The elastic constant C12 and formation energy given here for 13 crystals that contain silver were obtained by calculation, with PBEsol as the method and SIESTA 5.4.2 as the code.

```
crystal             C12 (GPa)  formation energy (eV/atom)
Hf2CdAg (P4mm)          57.57                       -0.14
Li2AgSb (Heusler)       52.06                       -0.43
InAg (CsCl type)        77.81                        0.06
Ag2I3 (R-3c)            34.10                       -0.38
CuAg (P4/mmm)           82.60                        0.12
ZnAg3 (R-3m)            89.39                       -0.02
ZnAg (CsCl type)       123.16                       -0.09
NaAg3I4 (P-43m)         24.22                       -0.62
AgAu3 (Cu3Au type)     146.96                       -0.05
AlNi2Ag (Heusler)      180.43                       -0.20
Li2AlAg (F-43m)         51.39                       -0.26
Mg2CdAg (Heusler)       61.41                       -0.19
Li4AgCl5 (I4/mmm)       30.69                       -1.69
```

The two properties tend to move together: where the formation energy is higher, the elastic constant C12 is usually higher too. A counterexample appears with InAg and AlNi2Ag: with 0.06 eV/atom against -0.20 eV/atom, InAg has the higher formation energy, and still its elastic constant C12 is lower, at 77.81 GPa compared with 180.43 GPa.